Calculated mean nearest-neighbour distance, elastic constant C12, shear modulus and formation energy for crystals of four elements

The table below lists mean nearest-neighbour distance, elastic constant C12, shear modulus and formation energy for 10 crystals of four elements, calculated with SevenNet-l3i5+D3(BJ) in SevenNet.

<table>
<tr><th>crystal</th><th>mean nearest-neighbour distance (Å)</th><th>C12 (GPa)</th><th>shear modulus (GPa)</th><th>formation energy (eV/atom)</th></tr>
<tr><td>GaIn3Te2Se2 (P3m1)</td><td>2.7016</td><td>23</td><td>8.2</td><td>-0.3470</td></tr>
<tr><td>Be3Cd3Se5S (P3m1)</td><td>2.3262</td><td>41</td><td>12.9</td><td>-0.5936</td></tr>
<tr><td>LaBiTe2O (P4/nmm)</td><td>2.7343</td><td>57</td><td>17.7</td><td>-1.5894</td></tr>
<tr><td>HfSnSe3S (P3m1)</td><td>2.6532</td><td>38</td><td>18.9</td><td>-0.9391</td></tr>
<tr><td>GaCu2BSe4 (I-4)</td><td>2.2001</td><td>60</td><td>24.3</td><td>-0.2696</td></tr>
<tr><td>ScAlCu2O4 (P-3m1)</td><td>1.8892</td><td>86</td><td>50.5</td><td>-2.1789</td></tr>
<tr><td>ScGaIn2O6 (R3)</td><td>2.0420</td><td>150</td><td>67.2</td><td>-2.1766</td></tr>
<tr><td>NaLaSn2O6 (P4/mmm)</td><td>2.1825</td><td>76</td><td>77.2</td><td>-2.1851</td></tr>
<tr><td>Sr2ScTaO6 (P4/mmm)</td><td>2.1395</td><td>80</td><td>88.3</td><td>-3.2273</td></tr>
<tr><td>BaCaHf2O6 (P4/mmm)</td><td>2.2212</td><td>83</td><td>90.3</td><td>-3.4078</td></tr>
</table>

In most pairs of crystals, the one with the higher elastic constant C12 has the smaller mean nearest-neighbour distance. An exception: LaBiTe2O has an elastic constant C12 of 57 GPa against 38 GPa for HfSnSe3S, so the higher value, but a mean nearest-neighbour distance of 2.7343 Å against 2.6532 Å, which is larger. Of all entries, ScGaIn2O6 shows the highest elastic constant C12 and GaIn3Te2Se2 the lowest: 150 GPa against 23 GPa. Of the crystals, 3 contain scandium. Their elastic constant C12 averages 105 GPa, against 54 GPa for the remainder.